Density, band gap and volume per atom of crystals that contain chlorine, calculated values

Here are the density, band gap and volume per atom of 10 crystals that contain chlorine. None of these values is taken from experiment: each comes from my own PBE+D3 calculation in CP2K.

| crystal | density (g/cm³) | band gap (eV) | volume per atom (Å³) |
|---|---|---|---|
| Li2AuCl3 (P-3m1) | 4.8 | 1.4 | 18.303 |
| Cd3Bi2S2Cl8 (C2/m) | 4.6 | 2.6 | 26.824 |
| CsPbIBrCl (Pmmm) | 4.5 | 1.4 | 43.368 |
| Cs2GeSnBr4Cl2 (Pmmm) | 3.9 | 0.4 | 35.844 |
| CsRbIn2BrCl5 (Imm2) | 3.4 | 1.1 | 33.961 |
| Cs4As3Cl3 (Cm) | 3.3 | 0.4 | 43.795 |
| Na2CdCl4 (Pbam) | 3.0 | 3.6 | 23.866 |
| Li2CdCl4 (spinel) | 2.9 | 3.7 | 21.585 |
| AlClO (Pmmn) | 2.9 | 5.6 | 15.066 |
| CaMgCl4 (C2/m) | 2.3 | 4.6 | 25.258 |

- The band gap and the volume per atom tend to move in opposite directions: where the band gap is larger, the volume per atom is mostly smaller.
- The tendency does not hold for CaMgCl4 and Li2AuCl3: although the band gap of CaMgCl4 (4.6 eV) is larger than that of Li2AuCl3 (1.4 eV), the volume per atom of CaMgCl4 (25.258 Å³) is larger than that of Li2AuCl3 (18.303 Å³).
- Averaged over the 4 crystals that contain caesium, the band gap is 0.8 eV. The remaining crystals average 3.6 eV.